Poisson's ratio, entropy at 298 K, Grüneisen parameter and longitudinal speed of sound of crystals that contain sulfur

We start from a table of 14 crystals that contain sulfur. The columns give the Poisson's ratio, entropy at 298 K, Grüneisen parameter and longitudinal speed of sound, which were obtained from PBEsol calculations run in VASP.

```
crystal	Poisson's ratio	entropy at 298 K (J/(K·mol of atoms))	Grüneisen parameter at 300 K	longitudinal speed of sound (km/s)
Y4P3S (Pm-3m)	0.22	27.7	1.51	6.3
Y2PS (P4/mmm)	0.23	28.0	1.58	6.3
Mg5Se4S (Immm)	0.22	32.0	1.70	5.7
Y2SeS (P4/mmm)	0.31	33.9	1.96	5.2
CdZnS2 (R3m)	0.34	32.9	0.69	4.7
MgCd3S4 (P-4m2)	0.37	33.6	0.48	4.5
Sr2TeS (P4/mmm)	0.24	42.2	1.91	4.2
MgHgS2 (R3m)	0.37	34.5	0.36	4.0
ReTeS (F-43m)	0.26	29.5	0.87	4.0
Cd2HgS3 (Imm2)	0.37	38.8	0.37	3.8
Ga2HgS4 (I-4)	0.27	32.2	0.64	3.8
Cd4Se3S (P-4m2)	0.37	41.4	0.44	3.7
CdHgS2 (P3m1)	0.38	40.1	0.37	3.6
Cd4Te3S (P-43m)	0.36	44.9	0.54	3.4
```

- In most rows, the longitudinal speed of sound is lower when the entropy at 298 K is higher. This is a tendency rather than a strict rule.
- A departure from this is found for Y2SeS and ReTeS. Although the entropy at 298 K of Y2SeS is higher (33.9 J/(K·mol of atoms) versus 29.5 J/(K·mol of atoms)), its longitudinal speed of sound is higher (5.2 km/s versus 4.0 km/s).
- Look at Y2SeS next to MgHgS2: an entropy at 298 K of 33.9 J/(K·mol of atoms) against 34.5 J/(K·mol of atoms) is hardly a difference, but a longitudinal speed of sound of 5.2 km/s against 4.0 km/s clearly is.